Change in volume per atom and distance to the site's neighbours of point defects in crystals that contain gallium

Here we turn to 14 point defects in crystals that contain gallium. Their change in volume per atom and distance to the site's neighbours, as calculated with r2SCAN in VASP 6.6.1, are listed in the table that follows.

| crystal | crystal structure | defect | change in volume (%) | mean distance to neighbours (Å) |
|---|---|---|---|---|
| LiYGa4 | P-6m2 | 16.7% Hf | -1.206 | 3.09 |
| Ga4Sb3P | P-43m | Pb-doped, cell of 32 atoms | 2.669 | 2.86 |
| AlGa3S6 | R3 | Pb-doped, cell of 30 atoms | 3.982 | 2.77 |
| Al2Ga3Sb5 | Cm | 16.7% Mg | 1.395 | 2.76 |
| Ga2CdSe4 | I-4 | Hg-doped, cell of 35 atoms | 0.388 | 2.66 |
| Ga3SbAs2 | P3m1 | Se-doped, cell of 36 atoms | -0.271 | 2.57 |
| LaGa2Pt3 | P6/mmm | 25% Al | -0.183 | 2.56 |
| AlGa4As5 | Imm2 | Ge-doped, cell of 30 atoms | 1.192 | 2.51 |
| Ga2InP3 | P3m1 | Si-doped, cell of 24 atoms | 0.021 | 2.31 |
| Ga3AsN2 | P3m1 | O-doped, cell of 24 atoms | 1.784 | 2.11 |
| AlGa2N3 | Cmc2_1 | 16.7% O | 2.191 | 2.01 |
| Mg2Al3GaO8 | Cm | Si-doped, cell of 28 atoms | 1.298 | 1.90 |
| Al3GaO6 | Cm | Si-doped, cell of 30 atoms | 0.344 | 1.83 |
| Al3GaIn2N6 | P3m1 | Si-doped, cell of 36 atoms | -0.177 | 1.81 |

Of the crystals in the table, Pb-doped AlGa3S6 has the largest change in volume per atom, 3.982 %, and LiYGa4 with 16.7% Hf the smallest, -1.206 %. Comparing the change in volume per atom with the distance to the site's neighbours, we find no clear pattern connecting the two for these crystals.